Calculated density of states near the Fermi level, density and mean nearest-neighbour distance for crystals of space group Pm

For 10 crystals of space group Pm, the density of states near the Fermi level, density and mean nearest-neighbour distance given here were computed at the PBE level using VASP.

```
crystal     DOS within 0.2 eV of the Fermi level (states/eV per atom)  density (g/cm³)  mean nearest-neighbour distance (Å)
Ta3VB4                                                            0.2             12.2                               2.1110
HfTi3Si4                                                          0.3              5.8                               2.5127
HfTaPd2Si4                                                        0.3              8.8                               2.5360
Ta2NbMoP4                                                         0.3              8.8                               2.4809
CrCoNi2B4                                                         0.5              7.0                               1.9636
Ni3Au3Sn2                                                         0.6             12.9                               2.6490
Ni3Pd3Sn2                                                         0.6             10.3                               2.6693
Fe3OsB4                                                           0.7              9.7                               1.9757
HfV3Si3Ge                                                         0.8              6.9                               2.4826
YNbZnNi                                                           1.0              7.0                               2.6061
```

Of all entries, Ni3Au3Sn2 shows the highest density (12.9 g/cm³). At the other end stands HfTi3Si4, with 5.8 g/cm³. Comparing the mean nearest-neighbour distance with the density across the table reveals no consistent pattern. Calculations of this type leave open whether all of these crystals can be made, and a number of them exist only on paper.